The table lists formation energy and lattice parameter c for 6 crystals of space group Pm that contain hydrogen, calculated with SevenNet-l3i5 in SevenNet 0.13.0.

```
crystal     formation energy (eV/atom)  c (Å)
CdGeH2O4                         -1.23   5.21
Zr2Hf2H7O                        -0.76   6.98
HfTiH2                           -0.42   7.74
ZrHf2Ti3H6                       -0.42   7.75
Zr2HfTi3H6                       -0.41   7.76
ZrTiH2                           -0.41   7.79
```

There is a general tendency for a larger lattice parameter c to go with a higher formation energy. The largest lattice parameter c in the table belongs to ZrTiH2 (7.79 Å), the smallest to CdGeH2O4 (5.21 Å).